## Table of density of states near the Fermi level and net spin moment per atom for crystals that contain silver

For 6 crystals that contain silver, I ran LDA calculations in CP2K and collected the density of states near the Fermi level and net spin moment per atom in the table below. These runs start from structures that had already been relaxed with PBE. The mean atomic mass column needs no calculation, since it is fixed by the formula.

| crystal | mean atomic mass (u) | DOS within 0.2 eV of the Fermi level (states/eV per atom) | net moment per atom (μB) |
|---|---|---|---|
| CoAg (WC type) | 83 | 1.3 | 0.915 |
| Co4Cu3Ag (I4/mmm) | 67 | 1.1 | 0.893 |
| CoCu3Ag (Imm2) | 71 | 0.9 | 0.351 |
| Ti2Al2Cu3Ag (Pm) | 56 | 0.8 | 0.000 |
| Mn2Al4NiAg (Pmmm) | 48 | 0.5 | 0.536 |
| Al2CoAg (P4/mmm) | 55 | 0.4 | 0.126 |

Of all entries, CoAg has the largest net spin moment per atom (0.915 μB), while the net spin moment per atom of Ti2Al2Cu3Ag is smallest (0.000 μB). There is a tendency for the density of states near the Fermi level to be higher where the net spin moment per atom is larger. Mn2Al4NiAg has a larger net spin moment per atom than CoCu3Ag (0.536 μB vs. 0.351 μB), yet the density of states near the Fermi level of Mn2Al4NiAg is lower: 0.5 states/eV per atom vs. 0.9 states/eV per atom. The 3 crystals that contain aluminium have a mean net spin moment per atom of 0.221 μB, against 0.720 μB for the rest.